This table holds calculated maximum zone-centre phonon frequency without LO shift, density, minimum optical phonon frequency and mean nearest-neighbour distance for 9 crystals of space group P2/m that contain molybdenum. The method is PET-OMat-S, and the program is UPET.

| crystal | max. phonon at Γ, no LO shift (cm⁻¹) | density (g/cm³) | min. optical phonon at Γ (cm⁻¹) | mean nearest-neighbour distance (Å) |
|---|---|---|---|---|
| HfVMo2 | 257.0 | 10.63 | 121.02 | 2.6564 |
| TaMo7 | 249.7 | 11.02 | 99.88 | 2.7291 |
| TiNb2MoN4 | 592.7 | 7.57 | 37.74 | 2.1948 |
| CoNiMo2Si8 | 438.1 | 5.12 | -67.54 | 2.3350 |
| HfNb2MoN4 | 559.1 | 9.66 | -80.99 | 2.2332 |
| ZrNb2MoN4 | 532.8 | 7.96 | -89.27 | 2.2283 |
| ZrHf2MoN4 | 546.2 | 10.91 | -98.52 | 2.2304 |
| CrMo3N4 | 619.0 | 8.52 | -140.31 | 2.1169 |
| Nb7MoN8 | 564.5 | 8.11 | -212.35 | 2.1801 |

The minimum optical phonon frequency ranges from -212.35 cm⁻¹ for Nb7MoN8 up to 121.02 cm⁻¹ for HfVMo2. Crystals with a larger mean nearest-neighbour distance mostly have a higher minimum optical phonon frequency too.

TiNb2MoN4 and HfNb2MoN4 are one counterexample. The mean nearest-neighbour distance of HfNb2MoN4 (2.2332 Å) is larger than that of TiNb2MoN4 (2.1948 Å), but the minimum optical phonon frequency of HfNb2MoN4 (-80.99 cm⁻¹) is lower than that of TiNb2MoN4 (37.74 cm⁻¹). The minimum optical phonon frequency does not change monotonically down the group: TiNb2MoN4 37.74 cm⁻¹, ZrNb2MoN4 -89.27 cm⁻¹, HfNb2MoN4 -80.99 cm⁻¹. Split the table: 6 crystals contain nitrogen. Their mean minimum optical phonon frequency is -97.28 cm⁻¹, against 51.12 cm⁻¹ for the rest. In the table, imaginary phonon frequencies are listed as negative numbers. So any row with a negative value describes a structure that is not stable in this form.